Below are formation energy and lattice parameter a of 7 crystals of space group P3m1 that contain carbon. The values come from r2SCAN calculations run in the unnamed code.

```
crystal    formation energy (eV/atom)   a (Å)
TiMo3CN3                        -0.72  2.8664
ZrSi4C5                         -0.20  3.1585
TiTa2SiC4                       -0.18  3.2851
TaSi3C4                         -0.16  3.1367
NbSi3C4                         -0.14  3.1338
VSiC2                           -0.09  3.1125
Si4SnC5                         -0.02  3.1756
```

Lattice parameter a is largest for TiTa2SiC4, at 3.2851 Å, and smallest for TiMo3CN3, at 2.8664 Å. Lattice parameter a and formation energy show no clear relation in this table.